For each of 10 films that contain copper, the table gives the mean nearest-neighbour distance and surface energy as calculated with PET-MAD-S 1.6 in UPET.

| crystal | crystal structure | film | mean nearest-neighbour distance (Å) | surface energy (J/m²) |
|---|---|---|---|---|
| ScCu2IN2(11-20) | P-6m2 | 9.7 Å | 2.100 | 0.52 |
| In4CuAg(100) | I422 | 6.8 Å | 2.712 | 0.57 |
| CuAuSnBi(11-20) | P3m1 | 8.9 Å | 2.678 | 0.69 |
| CuAg2Sn(010) | P2_1/m | 6.8 Å | 2.721 | 0.82 |
| Al2CuAg(100) | Imm2 | 5.8 Å | 2.517 | 1.09 |
| Al3Cu2(010) | C2/m | 13.1 Å | 2.519 | 1.29 |
| LaCu2Si2(100) | I4/mmm | 8.2 Å | 2.499 | 1.44 |
| Al6CuPt2(10-10) | P-3m1 | 7.2 Å | 2.441 | 1.70 |
| CuPt(11-20) | R-3m | 9.6 Å | 2.579 | 2.18 |
| TiCu(100) | P4/nmm | 9.4 Å | 2.559 | 2.34 |

The data show no systematic dependence of mean nearest-neighbour distance on surface energy. The 3 crystals that contain silver have a mean surface energy of 0.83 J/m², the remaining ones 1.45 J/m². The surface energy is highest for TiCu(100) and lowest for ScCu2IN2(11-20), at 2.34 J/m² and 0.52 J/m² respectively.